**Formation energy and band gap for a set of crystals of space group Pmn2_1 that contain sulfur**

Calculations with PBE, performed in VASP, provide the formation energy and band gap of the 20 crystals of space group Pmn2_1 that contain sulfur gathered in the following table. The mean atomic mass simply reflects the formula of each crystal and is not a calculated result.

| crystal | mean atomic mass (u) | formation energy (eV/atom) | band gap (eV) |
|---|---|---|---|
| Ca2SeSO6 | 28.7 | −2.0044 | 4.21 |
| ScCuS2 | 43.2 | −1.1039 | 0.40 |
| Mg3AlBS6 | 27.6 | −1.0910 | 2.51 |
| HgSO4 | 49.4 | −1.0097 | 1.33 |
| CuSO4 | 26.6 | −1.0056 | 0.00 |
| Al4SiGeS10 | 33.1 | −0.7201 | 1.96 |
| MgAg2SiS4 | 49.5 | −0.6543 | 1.60 |
| TaVS5 | 56.0 | −0.6086 | 0.73 |
| NbVS5 | 43.4 | −0.5979 | 0.67 |
| MnCdS2 | 57.9 | −0.5837 | 0.50 |
| Cu2ZnSnS4 | 54.9 | −0.4500 | 0.00 |
| Sn2SeS | 87.1 | −0.4371 | 0.67 |
| CuInS2 | 60.6 | −0.4311 | 0.00 |
| RuGeS | 68.6 | −0.4145 | 0.66 |
| MnCu2GeS4 | 47.9 | −0.4064 | 0.27 |
| CoSbS | 70.9 | −0.3560 | 0.00 |
| Cu2HgSnS4 | 71.8 | −0.2877 | 0.00 |
| FeTeS | 71.8 | −0.2671 | 0.30 |
| CuAgAs2S2 | 64.2 | −0.1203 | 0.00 |
| CuSeS | 58.2 | −0.0814 | 0.00 |

- The band gap and the formation energy broadly move in opposite directions: where the band gap is larger, the formation energy is usually lower.
- Among the departures from this tendency is RuGeS. Its band gap of 0.66 eV exceeds the 0.00 eV of CuSO4, whereas its formation energy (−0.4145 eV/atom) is higher than the −1.0056 eV/atom found for CuSO4.
- The 3 crystals that contain oxygen have a mean band gap of 1.85 eV, compared with 0.60 eV for the rest.

One should expect band gaps obtained with PBE to be smaller, in most cases, than measured band gaps.